## Log entry: band gaps of crystals that contain fluorine

Table of band gaps for 12 crystals that contain fluorine. The calculations were done in VASP 6.6.1 with HSE06. The structures used here were relaxed with r2SCAN first. The mean atomic mass is not a calculated result. It follows directly from the formula.

```
crystal           band gap (eV)  mean atomic mass (u)
BaYSe2F (P4/mmm)           2.40                    81
BaGaGeF (P4/nmm)           0.00                    75
CaPb3F8 (Pm-3m)            5.79                    68
TiTl2F6 (P-3m1)            4.94                    63
CaFeSbF (P4/nmm)           0.00                    59
CsRb2ScF6 (I4/m)           8.07                    46
LiAg2F4 (spinel)           0.00                    43
CuF (wurtzite)             1.61                    41
GaSnF5 (Immm)              4.27                    40
CaFePF (P4/nmm)            0.00                    36
TiSnF6 (Fm-3m)             3.80                    35
VMnCuF6 (P4_2nm)           1.20                    31
```

In this table, band gap and mean atomic mass don't show any clear relation.